Calculated mean nearest-neighbour distance and density of crystals that contain carbon

The mean nearest-neighbour distance and density given here for 14 crystals that contain carbon were calculated, with PBEsol as the method and SIESTA 5.4.2 as the code.

```
crystal        structure  mean nearest-neighbour distance (Å)  density (g/cm³)
Nb2SiC            P4/mmm                                 2.40            6.761
In2CN               R-3m                                 2.36            7.994
Zr4HfC2O3           R-3m                                 2.26            8.346
TaNbC              P-3m1                                 2.18           11.529
TaNb5C5               Cm                                 2.14            8.875
Ge3C               P-3m1                                 2.12            5.348
Ti3CN2             P-3m1                                 2.11            5.311
TiVC2               R-3m                                 2.09            5.464
Ti8CN3              P2/m                                 2.07            4.908
BaPbC2S2N2Cl2         Pm                                 1.98            4.132
Si6GeSnC6            R3m                                 1.94            4.127
SiC                 Iba2                                 1.76            3.312
CaC2                C2/m                                 1.70            2.271
MgCN2               R-3m                                 1.49            2.431
```

At the top of the range in mean nearest-neighbour distance sits Nb2SiC with 2.40 Å, and at the bottom MgCN2 with 1.49 Å. As a rule, the density tends to be higher where the mean nearest-neighbour distance is larger. Compare Nb2SiC and TaNbC: Nb2SiC has a larger mean nearest-neighbour distance, 2.40 Å against 2.18 Å, and still its density of 6.761 g/cm³ is lower than the 11.529 g/cm³ of TaNbC. The tendency also fails for In2CN and TaNb5C5. Although the mean nearest-neighbour distance of In2CN (2.36 Å) is larger than that of TaNb5C5 (2.14 Å), the density of In2CN (7.994 g/cm³) is lower than that of TaNb5C5 (8.875 g/cm³).